### Transverse speed of sound and lattice parameter a of crystals of space group P-43m

For 8 crystals of space group P-43m, transverse speed of sound and lattice parameter a were calculated with PBE+D3(BJ), using SIESTA 5.4.2. The results are tabulated below.

```
crystal    transverse speed of sound (km/s)  a (Å)
Mg3Ag2Se4                               1.0   6.13
Mg3Ag2Te4                               1.3   6.52
Cd4S3O                                  1.5   5.67
Mg3Ag2S4                                1.8   5.86
CaZn3O4                                 2.0   4.73
Zn3CdO4                                 2.2   4.69
Ga4As3P                                 3.0   5.65
Ga4AsP3                                 3.3   5.54
```

As a rule, the transverse speed of sound is lower in crystals whose lattice parameter a is larger. The tendency does not hold for Ga4As3P and CaZn3O4. Despite a larger lattice parameter a (5.65 Å against 4.73 Å), Ga4As3P has a higher transverse speed of sound, 3.0 km/s against 2.0 km/s. Comparing Ga4AsP3 with Zn3CdO4 gives a further exception. With 5.54 Å, the lattice parameter a of Ga4AsP3 is larger than the 4.69 Å of Zn3CdO4, but the transverse speed of sound of Ga4AsP3 is higher: 3.3 km/s versus 2.2 km/s. No monotonic trend in transverse speed of sound down the group: Mg3Ag2S4 1.8 km/s, Mg3Ag2Se4 1.0 km/s, Mg3Ag2Te4 1.3 km/s.